Table of density of states near the Fermi level, degree of spin polarisation near the Fermi level and maximum atomic spin moment for crystals that contain cobalt

The table lists the density of states near the Fermi level, degree of spin polarisation near the Fermi level and maximum atomic spin moment of 7 crystals that contain cobalt. All values were calculated with revTPSS in VASP. Each crystal structure was first relaxed with r2SCAN. The present values were calculated afterwards.

\begin{tabular}{lrrrr}
\hline
crystal & structure & DOS within 0.2 eV of the Fermi level (states/eV per atom) & degree of spin polarisation (\%) & max. spin moment of an atom (μB) \\
\hline
Co3Pd2RuSi3 & Amm2 & 0.587 & 28.3 & 1.2 \\
MnFeCo2Ni4 & Pmm2 & 0.797 & 38.9 & 3.3 \\
MnFe2CoPt2 & P4/mmm & 0.492 & 39.6 & 3.8 \\
Fe4Co5Ni & P4/mmm & 0.722 & 58.5 & 2.8 \\
Ti2TaCo6 & C222 & 1.151 & 60.0 & 0.9 \\
Fe3Co2Ni & P-3m1 & 1.212 & 75.5 & 2.8 \\
MnCo & CsCl type & 0.814 & 83.1 & 2.9 \\
\hline
\end{tabular}

The table shows a tendency. A higher degree of spin polarisation near the Fermi level usually comes with a higher density of states near the Fermi level. MnFe2CoPt2 does not fit this pattern when set beside Co3Pd2RuSi3. Its degree of spin polarisation near the Fermi level is higher, 39.6 % against 28.3 %. Its density of states near the Fermi level is lower, 0.492 states/eV per atom against 0.587 states/eV per atom. The highest degree of spin polarisation near the Fermi level in the table belongs to MnCo, with 83.1 %. The lowest belongs to Co3Pd2RuSi3, with 28.3 %.